**Results for molybdenum-doped crystals that contain nitrogen: substitution energy, distance to the site's neighbours, change in volume per atom and density of states near the Fermi level**

For 9 molybdenum-doped crystals that contain nitrogen, the table shows substitution energy, distance to the site's neighbours, change in volume per atom and density of states near the Fermi level. These are results of PBE calculations run in Quantum ESPRESSO.

\begin{tabular}{lrrrrrr}
\hline
crystal & crystal structure & defect & substitution energy (eV) & mean distance to neighbours (Å) & change in volume (\%) & DOS within 0.4 eV of the Fermi level (states/eV per atom) \\
\hline
ZrN & I4/mmm & Mo-doped, −0.75\% biaxial strain in the (001) plane, cell of 32 atoms & 3.13 & 2.2975 & -0.6 & 0.33 \\
ZrHf3N4 & Pm-3m & Mo-doped, cell of 32 atoms & 2.96 & 2.2771 & -1.1 & 0.32 \\
ZrTi2N3 & P-3m1 & Mo-doped, cell of 24 atoms & 2.90 & 2.1989 & 0.3 & 0.40 \\
Hf3NbN4 & Pm-3m & Mo-doped, cell of 32 atoms & 2.88 & 2.2698 & -0.8 & 0.39 \\
TiNbCN & R3m & Mo-doped, cell of 28 atoms & 2.37 & 2.1947 & 0.4 & 0.36 \\
Ta3NbN4 & Pmm2 & Mo-doped, cell of 32 atoms & 1.49 & 2.2302 & -0.5 & 0.09 \\
TaNb3N4 & P-6m2 & Mo-doped, cell of 32 atoms & 1.27 & 2.2166 & -0.5 & 0.10 \\
NbWCN & P3m1 & Mo-doped, cell of 36 atoms & -0.18 & 2.1778 & -0.1 & 0.27 \\
WN & WC type & Mo-doped, cell of 36 atoms & -0.63 & 2.2382 & 0.0 & 0.53 \\
\hline
\end{tabular}

A larger distance to the site's neighbours tends to go with a smaller change in volume per atom, though not in every case. Not every pair follows the tendency. Mo-doped ZrTi2N3 has a larger distance to the site's neighbours than Mo-doped NbWCN (2.1989 Å and 2.1778 Å), but its change in volume per atom is larger (0.3 % and -0.1 %). Taking the 3 crystals that contain zirconium, the distance to the site's neighbours averages 2.2578 Å, against 2.2212 Å for the remainder. Each defect is neutral, and its energy assumes that atoms come from or go to the pure elements.